Calculations with PET-OMat-S in UPET 0.3.1 give the formation energy and volume per atom shown here. The set holds 17 crystals of space group P6_3/mmc. The formula fixes the mean atomic mass. It is not an output of the calculations.

\begin{tabular}{lrrr}
\hline
crystal & formation energy (eV/atom) & volume per atom (Å³) & mean atomic mass (u) \\
\hline
ScTe & -1.15 & 25.6 & 86.3 \\
NbN & -0.92 & 11.1 & 53.5 \\
Al3Pt2 & -0.85 & 17.4 & 94.2 \\
Ti3C2 & -0.74 & 12.4 & 33.5 \\
PrAuPb & -0.59 & 26.9 & 181.7 \\
Ti2SnB & -0.52 & 16.2 & 56.3 \\
CaGa2 & -0.51 & 21.6 & 59.8 \\
ZrNi3 & -0.47 & 13.1 & 66.8 \\
TiMn2 & -0.32 & 12.6 & 52.6 \\
MnPtGe & -0.30 & 15.4 & 107.5 \\
VBe2 & -0.24 & 9.7 & 23.0 \\
ErMg2 & -0.04 & 25.4 & 72.0 \\
NiSi & -0.04 & 15.3 & 43.4 \\
AlW2C & -0.01 & 13.5 & 101.7 \\
CoSi & 0.07 & 14.9 & 43.5 \\
TaSi & 0.25 & 21.0 & 104.5 \\
Ga2Re & 0.30 & 16.5 & 108.6 \\
\hline
\end{tabular}

- The largest volume per atom belongs to PrAuPb (26.9 Å³). The smallest volume per atom belongs to VBe2 (9.7 Å³).
- Volume per atom and mean atomic mass tend to move together. Where the volume per atom is larger, the mean atomic mass is mostly higher.
- Not every crystal fits. ScTe has a larger volume per atom than Ga2Re (25.6 Å³ against 16.5 Å³), but a lower mean atomic mass (86.3 u against 108.6 u).